The table below lists the mean nearest-neighbour distance and formation energy of 7 crystals that contain gold, as calculated with MACE-MPA-0 in MACE. The column for mean atomic mass requires no calculation, since it is determined by the formula. The present calculations do not address whether all of these crystals can be made. Certain of them exist only on paper.

| crystal | mean nearest-neighbour distance (Å) | formation energy (eV/atom) | mean atomic mass (u) |
|---|---|---|---|
| Li3AuB4C4 (P2/m) | 1.809 | -0.2475 | 26 |
| Al4AgAu3O8 (Imm2) | 1.987 | -2.0263 | 58 |
| ZnAu2GeS4 (I-42m) | 2.357 | -0.2238 | 83 |
| InAuO2 (P6_3/mmc) | 2.111 | -1.1138 | 86 |
| InAuS2 (C2/m) | 2.626 | -0.1932 | 94 |
| ScAuGe (half-Heusler) | 2.716 | -0.6684 | 105 |
| CsKNa2Au4 (Pmmm) | 3.169 | -0.2644 | 126 |

On the whole, mean atomic mass and mean nearest-neighbour distance move in the same direction across the table, although individual crystals depart from this. InAuO2 and ZnAu2GeS4 form an exception: the higher mean atomic mass belongs to InAuO2 (86 u, compared with 83 u), whereas its mean nearest-neighbour distance (2.111 Å) is smaller than that of ZnAu2GeS4 (2.357 Å). Among all entries, the mean nearest-neighbour distance is largest for CsKNa2Au4, with 3.169 Å, and smallest for Li3AuB4C4, with 1.809 Å.